The table below lists the density of states near the Fermi level and mean nearest-neighbour distance of 15 crystals of space group Pm that contain silver, which I calculated with PBEsol in GPAW.

```
crystal	DOS within 0.2 eV of the Fermi level (states/eV per atom)	mean nearest-neighbour distance (Å)
CuAg5Sn2	0.262	2.852
Ag5Au3	0.281	2.858
Cu4AgPt	0.296	2.551
InAg7AuSn	0.309	2.854
InCuAgSn	0.348	2.698
Cu3AgPt2	0.362	2.594
NiCu4AgSn2	0.384	2.597
GaAgTeSe	0.386	2.660
NiCu4Ag	0.394	2.499
Ni3CuAg2Sn2	0.483	2.572
Ag5Pt3	0.487	2.777
Ni3Ag3Sn2	0.514	2.595
Al2Ni2Cu3Ag3	0.551	2.542
Ni2Cu3Ag	0.627	2.491
Co2Cu3Ag	0.806	2.507
```

On the whole, crystals with a higher density of states near the Fermi level have a smaller mean nearest-neighbour distance, though the rule is not strict. Not every pair fits. For Ag5Pt3 and Cu4AgPt the density of states near the Fermi level is 0.487 states/eV per atom and 0.296 states/eV per atom, the mean nearest-neighbour distance 2.777 Å and 2.551 Å, so Ag5Pt3 has the larger mean nearest-neighbour distance in spite of its higher density of states near the Fermi level. At one end of the range in density of states near the Fermi level stands Co2Cu3Ag with 0.806 states/eV per atom, at the other CuAg5Sn2 with 0.262 states/eV per atom.